The table below lists 19 crystals of space group P3m1 with their c-axis product of resistivity and mean free path, minimum optical phonon frequency and bulk modulus. All of these values come from PBEsol calculations run in the unnamed plane-wave code.

```
crystal   c-axis product of resistivity and mean free path (×10⁻¹⁶ Ω m²)  min. optical phonon at Γ (cm⁻¹)  bulk modulus (GPa)
Ti2AlPt                                                             46.5                            95.98               148.7
Hf2WCN2                                                             41.3                            90.61               291.0
VWCN                                                                34.8                           249.50               368.6
ZrWSi                                                               26.1                           132.10               157.3
TaVMoP3                                                             23.0                           148.30               212.2
Ti2CuAg                                                             21.2                            75.10               117.9
ZrNbSi                                                              19.3                           168.31               128.3
In2AuPd2                                                            17.1                            69.96               123.5
Ta3MoC2                                                             15.7                            74.93               274.1
TaVGe                                                               15.7                           121.38               167.0
InCuPd2                                                             15.2                            69.77               138.8
HfMoN                                                               14.4                           138.48               239.5
ZrNbCN                                                              14.2                           189.62               283.3
AlCuAgIr                                                            11.6                            63.41               170.8
HfWMoC3                                                              9.5                            72.83               330.3
Ta3NbN2                                                              9.5                            65.56               276.0
TaVN                                                                 9.5                           169.61               266.2
NiCuSn                                                               8.8                           103.69               110.8
TiTaMo                                                               5.9                           164.48               193.5
```

Sorting by c-axis product of resistivity and mean free path tells you little about the minimum optical phonon frequency. The two don't follow each other in any obvious way in this set. The c-axis product of resistivity and mean free path is largest for Ti2AlPt (46.5 ×10⁻¹⁶ Ω m²) and smallest for TiTaMo (5.9 ×10⁻¹⁶ Ω m²).